# Calculated density, maximum zone-centre phonon frequency without LO shift and formation energy for crystals that contain lithium

We calculate the density, maximum zone-centre phonon frequency without LO shift and formation energy of 8 crystals that contain lithium with PBE, running SIESTA 5.4.2, and collect the results in this table. The mean atomic mass column needs only the formula of each crystal, not a calculation.

| crystal | structure | mean atomic mass (u) | density (g/cm³) | max. phonon at Γ, no LO shift (cm⁻¹) | formation energy (eV/atom) |
|---|---|---|---|---|---|
| LiAl2Cu | P-3m1 | 31.1 | 2.7 | 421.90 | 0.0578 |
| LiAl3 | Cu3Au type | 22.0 | 2.2 | 381.31 | -0.1014 |
| Li5As | R32 | 18.3 | 1.8 | 427.33 | -0.3314 |
| LiIr6P4 | P-6m2 | 116.7 | 13.5 | 468.13 | -0.4270 |
| Na5LiS6 | Amm2 | 26.2 | 2.0 | 443.98 | -0.9678 |
| SrLi4Te2Br2 | P4/mmm | 58.9 | 3.2 | 442.59 | -1.3605 |
| Li2NbSbO6 | R-3 | 32.5 | 4.9 | 778.45 | -2.0457 |
| LiWO3 | R-3c | 47.8 | 7.4 | 810.64 | -2.2386 |

LiWO3 has the highest maximum zone-centre phonon frequency without LO shift in the table, at 810.64 cm⁻¹, and LiAl3 has the lowest, at 381.31 cm⁻¹. As a rule, though not without exceptions, the formation energy is lower where the maximum zone-centre phonon frequency without LO shift is higher. LiIr6P4 and SrLi4Te2Br2 run against this tendency: LiIr6P4 has the higher maximum zone-centre phonon frequency without LO shift (468.13 cm⁻¹ against 442.59 cm⁻¹), yet its formation energy is higher (-0.4270 eV/atom against -1.3605 eV/atom).